### A table of lattice parameters a for crystals of space group I4/mcm that contain iridium

For 9 crystals of space group I4/mcm that contain iridium, the table gives the lattice parameters a. These are calculated values, obtained with PBEsol in VASP. The mean atomic mass is included for reference and follows from the formula, not from any calculation.

```
crystal  mean atomic mass (u)   a (Å)
Zr2Ir                  124.89  6.4631
Co2Ir                  103.36  5.6126
In2Ir                  140.62  6.4264
Hf2Ir                  183.07  6.3908
Ir3Ge                  162.32  5.2647
Ti2Ir                   95.98  6.0264
Al5Ir                   54.52  6.3799
Sc2Ir                   94.04  6.3737
CuIr2                  149.33  6.1158
```

We see no clear trend linking the mean atomic mass to the lattice parameter a in this set.